Crystals that contain selenium: minimum direct gaps

Calculated values, PBE0@PBE in GPAW 26.7.0: minimum direct gaps for 13 crystals that contain selenium, one row per crystal. Geometries: relaxed earlier with PBEsol, then kept fixed for these calculations. Unlike the other columns, the mean atomic mass is not computed but read off the formula.

| crystal | mean atomic mass (u) | minimum direct gap (eV) |
|---|---|---|
| Na2Se (antifluorite) | 41.65 | 3.6 |
| Cd2TeSe (R3m) | 107.85 | 1.6 |
| ZnSe2 (Pa-3) | 74.44 | 2.5 |
| MgZnSe2 (P6_3mc) | 61.91 | 3.4 |
| ZnCd2Se3 (I-4m2) | 87.85 | 2.3 |
| Zn3Se2S (I-4m2) | 64.36 | 3.3 |
| Na2ZnSe2 (Ibam) | 53.86 | 3.5 |
| Mg3SeS2 (I-4m2) | 36.00 | 4.7 |
| Na4SeS (P4/mmm) | 33.83 | 3.9 |
| Cd3Te2Se (Cm) | 111.90 | 2.0 |
| MgZn4CdSe6 (C2) | 72.67 | 3.0 |
| Mg3CdSe4 (P-43m) | 62.65 | 3.7 |
| Be3HgSeS3 (P3m1) | 50.35 | 2.9 |

I get the smallest minimum direct gap for Cd2TeSe (1.6 eV) and the largest minimum direct gap for Mg3SeS2 (4.7 eV). Where the mean atomic mass is higher, the minimum direct gap is usually smaller. The rule is not strict. Mg3CdSe4 and Be3HgSeS3 do not fit the trend: mean atomic mass 62.65 u against 50.35 u, yet minimum direct gap 3.7 eV against 2.9 eV, so the minimum direct gap of Mg3CdSe4 is larger. I split the table: the 5 crystals that contain cadmium average 2.5 eV in minimum direct gap, the remaining ones 3.5 eV.